# Computed distance to the site's neighbours, density of states near the Fermi level and change in volume per atom: point defects in crystals that contain zirconium

For this exercise we took 7 point defects in crystals that contain zirconium and calculated their distance to the site's neighbours, density of states near the Fermi level and change in volume per atom with PBEsol, using the unnamed plane-wave code. The results are in the table.

| crystal | crystal structure | defect | mean distance to neighbours (Å) | DOS within 0.4 eV of the Fermi level (states/eV per atom) | change in volume (%) |
|---|---|---|---|---|---|
| Zr3HfC4 | Cmmm | Y-doped, −2.4% biaxial strain in the (110) plane, cell of 32 atoms | 2.3758 | 0.16 | 0.7 |
| ZrTiSi2Ge2 | C2 | 12.5% Al | 2.8092 | 0.39 | 0.9 |
| Zr2Hf3Sn | Pmm2 | Y-doped, cell of 24 atoms | 3.1649 | 0.96 | 1.0 |
| Zr2SiGe | Pmn2_1 | 25% Ga | 2.7642 | 0.34 | 0.9 |
| Zr3C2 | R-3c | 25% N | 2.2886 | 0.62 | −1.7 |
| Zr3Ti3SiGe2 | P-62m | As-doped, cell of 54 atoms | 2.7768 | 0.71 | −0.2 |
| Zr4Hf | P-6m2 | 16.7% Y | 3.2115 | 1.10 | 1.1 |

Of all the crystals, Zr4Hf with 16.7% Y had the highest density of states near the Fermi level (1.10 states/eV per atom), while Y-doped Zr3HfC4 had the lowest (0.16 states/eV per atom). Next we compared the density of states near the Fermi level with the distance to the site's neighbours. Crystals with a higher density of states near the Fermi level mostly had a larger distance to the site's neighbours as well, though not in every case. The trend breaks for Zr3C2 with 25% N and Zr2SiGe with 25% Ga. Although the density of states near the Fermi level of Zr3C2 with 25% N is higher (0.62 states/eV per atom, compared with 0.34 states/eV per atom for Zr2SiGe with 25% Ga), the distance to the site's neighbours of Zr3C2 with 25% N is smaller (2.2886 Å, compared with 2.7642 Å).